# Calculated Fermi velocity and density of states near the Fermi level for crystals of two elements

For 14 crystals of two elements, we calculated the Fermi velocity and density of states near the Fermi level with revTPSS in VASP, and the results are collected below. For the structures, we used geometries relaxed with r2SCAN. The column for mean atomic mass is derived from the formula alone and is not a calculated result.

| crystal | mean Fermi velocity (×10⁵ m/s) | mean atomic mass (u) | DOS within 0.2 eV of the Fermi level (states/eV per atom) |
|---|---|---|---|
| NbW3 (Cu3Au type) | 3.5 | 161.11 | 1.5 |
| MnCo (CsCl type) | 3.5 | 56.94 | 0.8 |
| PdRu (P4/mmm) | 3.9 | 103.75 | 1.5 |
| TiCo (CsCl type) | 3.9 | 53.40 | 0.7 |
| PdRu (R-3m) | 3.9 | 103.75 | 1.4 |
| ScSi (Cmcm) | 4.3 | 36.52 | 0.5 |
| CdTe (rock salt) | 5.3 | 120.00 | 0.4 |
| Al3Mo (P4/mmm) | 5.7 | 44.22 | 0.5 |
| MoB (Cmcm) | 5.9 | 53.38 | 0.4 |
| MgSi (Cmcm) | 7.3 | 26.20 | 0.4 |
| InCu (Imma) | 10.4 | 89.18 | 0.3 |
| InCu (CsCl type) | 10.5 | 89.18 | 0.4 |
| SiSn (I-4m2) | 12.3 | 73.40 | 0.4 |
| SiSn (CsCl type) | 14.0 | 73.40 | 0.5 |

The 4 crystals that contain silicon have a mean Fermi velocity of 9.5 ×10⁵ m/s, compared with 5.7 ×10⁵ m/s for the rest. Broadly speaking, crystals whose density of states near the Fermi level is higher mostly have a lower Fermi velocity. One exception is SiSn (CsCl type) against CdTe: SiSn (CsCl type) has the higher density of states near the Fermi level (0.5 states/eV per atom against 0.4 states/eV per atom), yet its Fermi velocity is higher, at 14.0 ×10⁵ m/s compared with 5.3 ×10⁵ m/s.